The minimum direct gaps of 13 crystals that contain tellurium were computed in VASP at the evGW0@r2SCAN level and are listed here. The geometries used here were relaxed with HSE06+D3 in an earlier step. The mean atomic mass is not a calculated result but follows from the formula.

| crystal | minimum direct gap (eV) | mean atomic mass (u) |
|---|---|---|
| Bi2Te3 (R3m) | 0.72 | 160.2 |
| Bi3SbTe4Se2 (Pm) | 0.54 | 141.7 |
| Bi2Te2S (R-3m) | 0.72 | 141.0 |
| Sb2Te3 (R-3m) | 0.36 | 125.3 |
| W2TeSe2S (P3m1) | 1.43 | 114.2 |
| La2Te2S (R-3m) | 2.42 | 113.0 |
| In2TeSe (P-3m1) | 1.16 | 109.1 |
| In2TeSe (P-6m2) | 0.94 | 109.1 |
| InSiTe3 (P-31m) | 1.39 | 105.1 |
| Ga2TeSe (P-6m2) | 1.42 | 86.5 |
| Ga7InTe3Se5 (P3m1) | 1.45 | 86.3 |
| Al2TeSe (P-6m2) | 2.71 | 65.1 |
| TeH4CN2 (Pnma) | 5.13 | 21.5 |

- The minimum direct gap ranges from 0.36 eV for Sb2Te3 to 5.13 eV for TeH4CN2.
- As the mean atomic mass increases, the minimum direct gap mostly decreases.
- The tendency fails for La2Te2S and InSiTe3. Although La2Te2S has the higher mean atomic mass, 113.0 u against 105.1 u, its minimum direct gap of 2.42 eV is larger than the 1.39 eV of InSiTe3.
- For the rest of the table the mean minimum direct gap is 1.84 eV, compared with 0.66 eV for the 3 crystals that contain bismuth.
- In the series Al2TeSe 2.71 eV, Ga2TeSe 1.42 eV, In2TeSe (P-6m2) 0.94 eV, one element moves down a group, and the minimum direct gap falls at each step.